### Calculated mean nearest-neighbour distance and surface energy of films that contain strontium

I calculated the mean nearest-neighbour distance and surface energy of 11 films that contain strontium with SevenNet-0, using SevenNet 0.13.0, and collect the results in the table below.

```
crystal,crystal structure,film,mean nearest-neighbour distance (Å),surface energy (J/m²)
SrTiO3(100),I4/mcm,11.1 Å,2.006,0.88
SrNb2PbO6(100),I-42m,8.6 Å,2.101,0.71
Sr3CrN3(0001),P6_3/m,7.9 Å,2.110,0.33
SrCeO3(11-20),P3m1,3.8 Å,2.172,0.67
SrCa4O5(010),C2/m,5.1 Å,2.315,1.45
SrPbF4(11-20),R-3m,8.3 Å,2.403,0.39
SrCu2As2(100),I4/mmm,4.1 Å,2.565,0.63
SrAuBi(11-20),P6_3/mmc,7.3 Å,2.966,0.40
SrBi3(111),Cu3Au type,8.6 Å,3.414,0.23
SrCd(110),CsCl type,14.0 Å,3.437,0.26
SrCa3(111),Cu3Au type,12.9 Å,3.901,0.20
```

I observe a general tendency for the surface energy to be lower in crystals whose mean nearest-neighbour distance is larger, with some exceptions. The trend breaks down for SrCu2As2(100) relative to Sr3CrN3(0001). Its mean nearest-neighbour distance is larger, at 2.565 Å against 2.110 Å, but its surface energy is higher, at 0.63 J/m² against 0.33 J/m².

The mean surface energy is 0.93 J/m² among the 4 crystals that contain oxygen and 0.35 J/m² among those that do not. The calculated surface energy is lowest for SrCa3(111), with 0.20 J/m², and highest for SrCa4O5(010), with 1.45 J/m².